The table below gives the minimum direct gaps of 6 crystals that contain bismuth, calculated with LDA in FLEUR. The mean atomic mass is not a calculated result but follows directly from the chemical formula.

```
crystal	minimum direct gap (eV)	mean atomic mass (u)
Sc2AlBiO6 (R3)	2.919	42.2
LaAl2BiO6 (R32)	2.884	49.8
LaAl2BiO6 (P4/mmm)	3.324	49.8
LuAl2BiO6 (P4/mmm)	2.854	53.4
Ba2TaBiO6 (I4/m)	2.571	76.1
CsBiO2 (P4mm)	1.850	93.5
```

At 3.324 eV, the minimum direct gap of LaAl2BiO6 (P4/mmm) exceeds that of every other entry, and at 1.850 eV, the minimum direct gap of CsBiO2 is below all the rest. The mean atomic mass and the minimum direct gap broadly move in opposite directions: entries whose mean atomic mass is higher mostly have a minimum direct gap that is smaller. One departure from the trend involves LaAl2BiO6 (P4/mmm) and Sc2AlBiO6. The mean atomic mass is 49.8 u for LaAl2BiO6 (P4/mmm) and 42.2 u for Sc2AlBiO6, whereas the minimum direct gap is 3.324 eV and 2.919 eV respectively, so the minimum direct gap of LaAl2BiO6 (P4/mmm) is larger despite its higher mean atomic mass.